### Sheets that contain sulfur: electron affinity, minimum direct gap and ionisation energy

Here we look at 15 sheets that contain sulfur. Their electron affinity, minimum direct gap and ionisation energy were calculated with LAK in VASP and are given in the table. The geometries were not relaxed in this step, but earlier with PBE+D3(BJ).

```
crystal                       form  electron affinity (eV)  minimum direct gap (eV)  ionisation energy (eV)
Sb4Se5S                   2 layers                     4.0                    1.377                   5.207
WS2                       2 layers                     3.9                    2.103                   5.439
Mo2Se3S                   2 layers                     4.2                    1.524                   5.594
MoS2        turned 180°, S over Mo                     4.3                    1.914                   5.651
PtS2                      3 layers                     4.8                    1.440                   5.729
Mo2SeS3                   2 layers                     4.5                    1.703                   5.875
HfSeS                     2 layers                     4.9                    2.103                   6.111
ZrSeS                     4 layers                     5.2                    1.639                   6.153
Hf2SnSe3S3                2 layers                     5.4                    1.453                   6.296
HfS3                      2 layers                     4.7                    1.760                   6.353
ZrHfSeS3                  2 layers                     5.2                    1.271                   6.425
InS                       2 layers                     4.4                    2.120                   6.467
HfS2                      5 layers                     5.1                    2.423                   6.663
ZrHf2S6                   2 layers                     5.2                    2.110                   6.817
SnS2                      4 layers                     5.0                    2.380                   7.078
```

The ionisation energy spans from 5.207 eV for Sb4Se5S to 7.078 eV for SnS2. On the whole, the electron affinity goes up with the ionisation energy: where the ionisation energy is higher, the electron affinity tends to be larger too.

Not every pair fits. SnS2 has an ionisation energy of 7.078 eV and Hf2SnSe3S3 one of 6.296 eV, so the ionisation energy of SnS2 is higher, but the electron affinity of SnS2 is smaller: 5.0 eV, compared with 5.4 eV for Hf2SnSe3S3. Taking only the 6 crystals that contain hafnium, we get a mean ionisation energy of 6.444 eV. The other crystals give 5.910 eV.